Calculations with PBEsol in GPAW gave gap between filled and empty levels and maximum atomic spin moment for 7 point defects in crystals that contain germanium. The table collects the results.

| crystal | crystal structure | defect | gap between filled and empty levels (eV) | max. spin moment of an atom (μB) |
|---|---|---|---|---|
| Ge3Sn3N8 | C2 | 8.33% Al | 0.00 | 0.079 |
| SiGeN2O | Cm | N vacancy (next to 2 Ge and 1 Si), cell of 29 atoms | 0.27 | 0.120 |
| GeSnSeS3 | P1 | Br-doped, cell of 36 atoms | 0.13 | 0.175 |
| Ge3N4 | I-43d | C-doped, cell of 28 atoms | 0.71 | 0.233 |
| Ge3SnO8 | Cmmm | N-doped, cell of 24 atoms | 0.57 | 0.290 |
| GeO2 | Pbcn | Ge vacancy, cell of 23 atoms | 0.00 | 0.356 |
| Si2Ge3Sn | Imm2 | Ta-doped, cell of 30 atoms | 0.00 | 0.536 |

The maximum atomic spin moment does not follow the gap between filled and empty levels in any clear way here.